For 7 crystals of three elements we calculated the Fermi velocity and density of states near the Fermi level with HSEsol in the unnamed plane-wave code, and the results are gathered in the table below. Structure relaxation was done separately with r2SCAN before the calculations shown here. The mean atomic mass is included for reference and is fixed by the formula, not by any calculation.

```
crystal,structure,mean Fermi velocity (×10⁵ m/s),DOS within 0.2 eV of the Fermi level (states/eV per atom),mean atomic mass (u)
TiAl2Co,P4/mmm,4.57,0.471,40
InSnBi,I4mm,11.65,0.462,148
InNiAu2,P4/mmm,7.32,0.415,142
InAu2Pd,P4/mmm,8.57,0.351,154
TiAl2Ni,P4/mmm,5.63,0.323,40
TiAl2Pt,P4/mmm,4.97,0.283,74
InCuAu2,P4/mmm,13.79,0.237,143
```

As a rule of thumb for this table, a higher mean atomic mass goes along with a higher Fermi velocity, though not in every case. The tendency does not hold for InAu2Pd and InCuAu2. Although the mean atomic mass of InAu2Pd is higher (154 u against 143 u), its Fermi velocity is lower than that of InCuAu2 (8.57 ×10⁵ m/s against 13.79 ×10⁵ m/s). Looking at the Fermi velocity, the values span from 4.57 ×10⁵ m/s for TiAl2Co to 13.79 ×10⁵ m/s for InCuAu2.